Calculated density of states near the Fermi level and change in volume per atom of point defects in crystals that contain sulfur

The table below gives calculated density of states near the Fermi level and change in volume per atom for 7 point defects in crystals that contain sulfur, obtained with PBE+D3(BJ) as implemented in VASP.

```
crystal	crystal structure	defect	DOS within 0.4 eV of the Fermi level (states/eV per atom)	change in volume (%)
HfTiSn2S8	Cm	Bi-doped, cell of 24 atoms	0.182	1.7
PtTeS	P3m1	16.7% Sb	0.285	3.6
ReMo3Se2S6	Cm	16.7% Cl	0.197	1.9
V2W2TeS7	P3m1	14.3% P	0.552	-0.7
TaMoTe2S2	P-6m2	Nb-doped, cell of 24 atoms	0.530	0.2
ReMoTeS3	P3m1	Bi-doped, cell of 24 atoms	0.295	0.7
NbMoS4	P-6m2	Cl-doped, cell of 24 atoms	0.280	0.4
```

PtTeS with 16.7% Sb has the largest change in volume per atom of all entries, at 3.6 %. At the other end is V2W2TeS7 with 14.3% P, with −0.7 %. Sorting the table by change in volume per atom shows that the density of states near the Fermi level is mostly lower where the change in volume per atom is larger, though not in every case. The trend does not hold for PtTeS with 16.7% Sb and Bi-doped HfTiSn2S8. Although PtTeS with 16.7% Sb has the larger change in volume per atom of the two (3.6 % versus 1.7 %), its density of states near the Fermi level of 0.285 states/eV per atom is higher than that of Bi-doped HfTiSn2S8 (0.182 states/eV per atom).